### Calculated work function and density of states near the Fermi level of films that contain niobium

The table covers 6 films that contain niobium. Each row gives work function and density of states near the Fermi level as calculated with r2SCAN+rVV10, using VASP 6.6.1. These values use structures that I first relax with LDA.

```json
[
  {"crystal": "TaNb2CN2(010)", "crystal structure": "Immm", "film": "4.4 Å", "work function (eV)": 3.1, "DOS within 0.2 eV of the Fermi level (states/eV per atom)": 0.39},
  {"crystal": "Ta3Nb2(001)", "crystal structure": "C2/m", "film": "5.1 Å", "work function (eV)": 3.9, "DOS within 0.2 eV of the Fermi level (states/eV per atom)": 0.96},
  {"crystal": "NbSiC2(10-10)", "crystal structure": "P6_3mc", "film": "11.0 Å", "work function (eV)": 4.1, "DOS within 0.2 eV of the Fermi level (states/eV per atom)": 0.24},
  {"crystal": "TiNb2Al9(100)", "crystal structure": "C2/m", "film": "20.4 Å", "work function (eV)": 4.4, "DOS within 0.2 eV of the Fermi level (states/eV per atom)": 0.40},
  {"crystal": "TiTaNbMo3(010)", "crystal structure": "Cmm2", "film": "9.1 Å", "work function (eV)": 4.8, "DOS within 0.2 eV of the Fermi level (states/eV per atom)": 0.95},
  {"crystal": "Zr2NbB6(11-20)", "crystal structure": "–", "film": "9 Å, Nb at the surface", "work function (eV)": 4.9, "DOS within 0.2 eV of the Fermi level (states/eV per atom)": 0.27}
]
```

TaNb2CN2(010) has the smallest work function, 3.1 eV, and Zr2NbB6(11-20) the largest, 4.9 eV. Here the density of states near the Fermi level and the work function seem unrelated, at least in any way the table makes clear.